## Crystals of space group I4_1md that contain oxygen: calculated density, lattice parameter c, mean nearest-neighbour distance and band gap

Using r2SCAN calculations run in the unnamed code, the density, lattice parameter c, mean nearest-neighbour distance and band gap were determined for 9 crystals of space group I4_1md that contain oxygen. The results are shown below.

| crystal | density (g/cm³) | c (Å) | mean nearest-neighbour distance (Å) | band gap (eV) |
|---|---|---|---|---|
| HfSnO4 | 8.1 | 6.4397 | 2.068 | 3.0 |
| MoSnO4 | 6.5 | 6.4112 | 2.022 | 0.0 |
| ZrTiO4 | 4.8 | 6.2190 | 1.969 | 2.7 |
| HfGeO4 | 7.9 | 6.1454 | 1.909 | 2.7 |
| GaIrO4 | 8.8 | 6.1431 | 1.926 | 0.0 |
| NbVO4 | 5.2 | 6.0209 | 1.959 | 0.4 |
| TaCrO4 | 7.6 | 6.0198 | 1.950 | 2.0 |
| HfSiO4 | 7.4 | 5.9756 | 1.803 | 4.0 |
| SiGeO4 | 5.3 | 5.5443 | 1.783 | 4.0 |

Neither a rising nor a falling tendency of the lattice parameter c with the density can be made out in these data.